### Table of Fermi velocity and density of states near the Fermi level for elemental crystals

The values of Fermi velocity and density of states near the Fermi level shown here for 7 elemental crystals come from PBE calculations carried out in FLEUR MaX-R8.1. The geometries used here come from an earlier relaxation with r2SCAN.

| crystal | structure | mean Fermi velocity (×10⁵ m/s) | DOS within 0.2 eV of the Fermi level (states/eV per atom) |
|---|---|---|---|
| Ti | bcc | 2.95 | 2.3 |
| Ni | fcc | 2.88 | 1.6 |
| Co | fcc | 3.73 | 1.2 |
| Zr | hcp | 2.89 | 1.0 |
| Ir | fcc | 7.72 | 0.9 |
| Ru | hcp | 6.42 | 0.8 |
| In | bcc | 14.63 | 0.5 |

The density of states near the Fermi level is highest for Ti and lowest for In, at 2.3 states/eV per atom and 0.5 states/eV per atom respectively. Broadly speaking, crystals whose density of states near the Fermi level is higher mostly have a lower Fermi velocity. This does not hold for Ti and Ni. The density of states near the Fermi level of Ti is higher (2.3 states/eV per atom against 1.6 states/eV per atom), but its Fermi velocity of 2.95 ×10⁵ m/s is higher than the 2.88 ×10⁵ m/s of Ni.